Density and volume per atom for a set of crystals of three elements

For 10 crystals of three elements, the density and volume per atom were computed with SevenNet-l3i5, using SevenNet 0.13.0. The results are given in the table. Unlike the other columns, the mean atomic mass follows from the chemical formula and needs no calculation.

| crystal | structure | mean atomic mass (u) | density (g/cm³) | volume per atom (Å³) |
|---|---|---|---|---|
| Co3NiSi8 | Pmmm | 38.35 | 4.945 | 12.9 |
| AlNi5As | P4/mmm | 56.48 | 7.619 | 12.3 |
| Mn2GaB2 | Cmmm | 40.24 | 7.164 | 9.3 |
| Si3SnO8 | C2/m | 27.58 | 5.081 | 9.0 |
| TaVSe5 | I4mm | 89.54 | 3.747 | 39.7 |
| Sn2PbS3 | P-3m1 | 90.13 | 5.837 | 25.6 |
| LiNbO3 | cubic perovskite | 29.57 | 3.873 | 12.7 |
| La2V2O9 | C2/m | 40.28 | 4.897 | 13.7 |
| LaAuO3 | cubic perovskite | 76.78 | 8.883 | 14.4 |
| LuAsO3 | R-3c | 59.58 | 7.250 | 13.6 |

Crystals with a larger volume per atom mostly have a higher mean atomic mass as well, though this is a tendency and not a strict rule. Co3NiSi8 and AlNi5As go against this trend. Co3NiSi8 has the larger volume per atom of the two (12.9 Å³ against 12.3 Å³), yet its mean atomic mass (38.35 u) is lower than that of AlNi5As (56.48 u). LiNbO3 and Mn2GaB2 do not follow the tendency either. Although the volume per atom of LiNbO3 is larger (12.7 Å³ versus 9.3 Å³), LiNbO3 has a mean atomic mass that is lower than that of Mn2GaB2, 29.57 u versus 40.24 u. Looking at the volume per atom column, the largest value is 39.7 Å³ for TaVSe5 and the smallest is 9.0 Å³ for Si3SnO8.